Calculated band gaps for crystals that contain gallium

For 8 crystals that contain gallium, I calculated the band gaps with LDA in GPAW with local orbitals, and the results are in the table below. All structures had been relaxed beforehand with PBE. As for the mean atomic mass, that is taken from the formula rather than calculated.

```
crystal    structure  band gap (eV)  mean atomic mass (u)
GaInSb2         P3m1          0.000                107.02
ZnGa2Te4         I-4          0.869                102.18
Ga2Ag         P4/mmm          0.000                 82.44
Ga3SbAsP        P3m1          0.000                 72.80
AlGa2As2P       Imm2          0.893                 57.87
GaInN2          P3m1          0.237                 53.14
GaInO3          Pnma          1.348                 46.51
ScGaO3          Pnma          3.881                 32.54
```

Broadly speaking, a crystal with a larger band gap has a lower mean atomic mass, but the pattern is not strict. ZnGa2Te4 and Ga3SbAsP go the other way. The band gap is 0.869 eV for ZnGa2Te4 and 0.000 eV for Ga3SbAsP, so larger for ZnGa2Te4, but the mean atomic mass of ZnGa2Te4 is higher, 102.18 u against 72.80 u. Compared with measurements, band gaps from LDA are usually on the small side.